Density, bulk modulus and Poisson's ratio for a set of crystals of four elements

The table lists density, bulk modulus and Poisson's ratio for 14 crystals of four elements, calculated with EAM in LAMMPS.

```
crystal      structure  density (g/cm³)  bulk modulus (GPa)  Poisson's ratio
Fe2Co5NiPt8      I-42m            16.38                 221           0.3696
Co2Ni6Pd3Pt       Pmm2            11.08                 177           0.3555
Fe2Co2NiPd3       P2/m             9.86                 170           0.3571
FeNi2Pd2Pt          C2            12.44                 186           0.3654
AlCoNiPt          Pmmm            10.86                 159           0.3672
Fe2Ni2AuPt3       Pmm2            16.09                 196           0.3784
Fe2Ni4PdPt        Pmm2            11.30                 168           0.3550
Co4NiCu2Pt        P2/m            11.08                 170           0.3441
Fe6Co6NiPt        P4mm             9.76                 189           0.3402
FeCoNiCu        Pmn2_1             8.62                 139           0.3227
FeCoNiPt        P4/mmm            12.90                 178           0.3729
Fe6Co2NiPt3       Amm2            12.71                 168           0.3839
Co2Ni2Cu3Pd       Pmm2             9.27                 139           0.3323
FeNiCuPd          Pmm2             9.44                 141           0.3653
```

The highest Poisson's ratio in the table belongs to Fe6Co2NiPt3 (0.3839), the lowest to FeCoNiCu (0.3227). Density and Poisson's ratio tend to move together here. Crystals with a higher density mostly show a higher Poisson's ratio. Compared with FeNiCuPd, Co4NiCu2Pt has a higher density (11.08 g/cm³ against 9.44 g/cm³) but a lower Poisson's ratio (0.3441 against 0.3653), contrary to the tendency. A second exception is Fe2Co5NiPt8 against Fe6Co2NiPt3: the density of Fe2Co5NiPt8 is higher (16.38 g/cm³ against 12.71 g/cm³), yet its Poisson's ratio is lower (0.3696 against 0.3839). Mean Poisson's ratio: 0.3411 for the 4 crystals that contain copper, 0.3645 for the remaining ones.